Crystals of space group F-43m that contain iron: elastic constant C44, Debye temperature and formation energy

Here we have calculated the elastic constant C44, Debye temperature and formation energy for 17 crystals of space group F-43m that contain iron, using PET-OMat-S as the method and UPET 0.3.1 as the program, and collected the results in a table.

<table>
<tr><th>crystal</th><th>C44 (GPa)</th><th>elastic Debye temperature (K)</th><th>formation energy (eV/atom)</th></tr>
<tr><td>Nb4FeS8</td><td>25.9</td><td>233</td><td>-0.90</td></tr>
<tr><td>FeMo4S8</td><td>31.7</td><td>289</td><td>-0.70</td></tr>
<tr><td>Ta4FeS8</td><td>31.9</td><td>232</td><td>-0.90</td></tr>
<tr><td>GaFe4S8</td><td>42.4</td><td>372</td><td>-0.43</td></tr>
<tr><td>LuYFe4</td><td>46.9</td><td>298</td><td>-0.10</td></tr>
<tr><td>LiTiFePt</td><td>52.8</td><td>291</td><td>-0.38</td></tr>
<tr><td>GdMgFe4</td><td>53.6</td><td>335</td><td>0.03</td></tr>
<tr><td>YNbFe4</td><td>53.7</td><td>344</td><td>-0.03</td></tr>
<tr><td>YTiFe4</td><td>55.1</td><td>368</td><td>-0.12</td></tr>
<tr><td>YHfFe4</td><td>57.1</td><td>321</td><td>-0.14</td></tr>
<tr><td>Fe2CoPb</td><td>70.4</td><td>278</td><td>0.37</td></tr>
<tr><td>ZrInFeCo</td><td>88.0</td><td>414</td><td>-0.16</td></tr>
<tr><td>HfInFeCo</td><td>94.1</td><td>378</td><td>-0.18</td></tr>
<tr><td>Fe2CoSn</td><td>102.2</td><td>382</td><td>0.01</td></tr>
<tr><td>MnFeCoSn</td><td>107.9</td><td>394</td><td>-0.02</td></tr>
<tr><td>Fe2CoGe</td><td>121.9</td><td>459</td><td>-0.17</td></tr>
<tr><td>BeFeNiSi</td><td>146.9</td><td>630</td><td>-0.48</td></tr>
</table>

As a rule of thumb for this table, a higher elastic constant C44 mostly comes with a higher Debye temperature, even if not every pair of crystals follows it. The comparison of Fe2CoPb with GaFe4S8 goes against the trend. Although Fe2CoPb has the higher elastic constant C44 of the two, 70.4 GPa rather than 42.4 GPa, its Debye temperature is lower: 278 K against 372 K.

If we sort the table by elastic constant C44, BeFeNiSi comes out on top with 146.9 GPa, and Nb4FeS8 sits at the bottom with 25.9 GPa. It can also help to split the table into groups. The 4 crystals that contain sulfur have a mean elastic constant C44 of 33.0 GPa, while the rest have a mean of 80.8 GPa.